Data set of crystals of space group R3 that contain oxygen: band gaps

For 8 crystals of space group R3 that contain oxygen we calculated the band gaps with PW91, using FLEUR, and collected the results in the table below. Before these calculations, all structures had been relaxed with PBEsol. No calculation went into the mean atomic mass. It is derived from the formula of each crystal. Band gaps calculated with PW91 are usually smaller than measured ones.

```
crystal,mean atomic mass (u),band gap (eV)
TiFe2BiO6,46.45,0.0
TiFeRuBiO6,50.98,0.0
AlGa2InO6,37.72,2.7
Mg2TiSnO6,31.12,3.2
LuAlGa2O6,43.74,3.3
Mg2GeSnO6,33.59,3.3
Al3GaO6,24.67,4.9
LuAl3O6,35.19,5.2
```

The band gap and the mean atomic mass mostly move in opposite directions: a larger band gap usually comes with a lower mean atomic mass. Compare LuAl3O6 with Mg2TiSnO6. Although LuAl3O6 has the larger band gap (5.2 eV, against 3.2 eV), its mean atomic mass of 35.19 u is higher than the 31.12 u of Mg2TiSnO6. The mean band gap is 1.1 eV among the 3 crystals that contain titanium and 3.9 eV among the others.